Here you will find 13 crystals that contain oxygen with their volume per atom, band gap and density, each value calculated using PBE0 as implemented in the unnamed code.

```
crystal,structure,volume per atom (Å³),band gap (eV),density (g/cm³)
Mg3SnO,Pm-3m,16.407,1.12,4.2
SnO,rock salt,16.329,1.67,6.8
BaZrO3,cubic perovskite,14.726,5.47,6.2
Gd2O3,P-3m1,14.192,5.98,8.5
CaO,rock salt,13.782,6.05,3.4
ZrO2,Pca2_1,11.278,6.27,6.0
HfO2,P4_2/nmc,11.092,7.13,10.5
SiO2,P4_2/nmc,10.895,7.92,3.1
SiO2,P6_422,13.655,8.27,2.4
SiO2,P4_12_12,14.286,8.34,2.3
SiO2,I-42d,14.956,8.37,2.2
SiO2,P3_121,12.625,8.58,2.6
SiO2,P3_221,12.634,8.58,2.6
```

The density mostly runs against the band gap. Crystals whose band gap is larger generally show a lower density. A case that breaks the pattern is HfO2. Its band gap of 7.13 eV is larger than the 1.12 eV of Mg3SnO, and yet its density, at 10.5 g/cm³, is higher than the 4.2 g/cm³ of Mg3SnO. There is also an exception in SiO2 (P3_121) relative to SiO2 (P4_12_12). Its band gap of 8.58 eV is larger than the 8.34 eV of SiO2 (P4_12_12), but its density of 2.6 g/cm³ is higher than SiO2 (P4_12_12)'s 2.3 g/cm³.